# Table of ionisation energy, band gap and electron affinity for films that contain calcium

For 17 films that contain calcium, the table gives the ionisation energy, band gap and electron affinity. The values come from calculations with HSE06@PBE, carried out in GPAW. The structures used here come from an earlier relaxation with r2SCAN.

```
crystal,crystal structure,film,ionisation energy (eV),band gap (eV),electron affinity (eV)
CaCl2(010),Pnnm,13.0 Å,8.816,6.7,2.1
CaI2(001),Pnnm,6.8 Å,6.503,4.5,2.0
CaH2(010),Pnma,3.6 Å,6.173,4.9,1.3
CaZn2P2(10-11),P-3m1,9.2 Å,5.354,1.8,3.5
CaZnF4(001),I4_1/a,5.5 Å,10.167,7.5,2.6
CaF2(010),Pmc2_1,16.7 Å,9.681,8.0,1.6
Ca3SeS2(11-20),P-6m2,8.0 Å,5.243,3.2,2.1
CaLi2SiO4(100),I-42m,7.6 Å,8.220,5.4,2.8
CaSe(001),rock salt,11.8 Å,5.374,3.4,2.0
Ca2PbO4(010),Pbam,14.6 Å,6.051,2.8,3.2
CaMoO4(001),I4_1/a,8.5 Å,8.583,5.2,3.3
CaLaAlO4(100),I4mm,7.4 Å,5.928,4.5,1.4
CaLiN(010),Pnma,7.3 Å,3.780,1.7,2.1
CaBe2As2(11-20),P-3m1,5.8 Å,4.538,1.4,3.1
Ca2TeSe(11-20),R3m,4.7 Å,5.869,3.3,2.6
SrCaOsH6(110),F-43m,10.4 Å,4.759,3.1,1.7
SrCaTe2(001),–,"13 Å, Ca at the surface",5.343,2.7,2.6
```

Crystals with a larger band gap tend to have a higher ionisation energy as well. Compare CaSe(001) with Ca2PbO4(010). The band gap is 3.4 eV for CaSe(001) and 2.8 eV for Ca2PbO4(010). The ionisation energy, however, is 5.374 eV for CaSe(001) and 6.051 eV for Ca2PbO4(010), so it is lower for CaSe(001). The band gap ranges from 1.4 eV for CaBe2As2(11-20) to 8.0 eV for CaF2(010).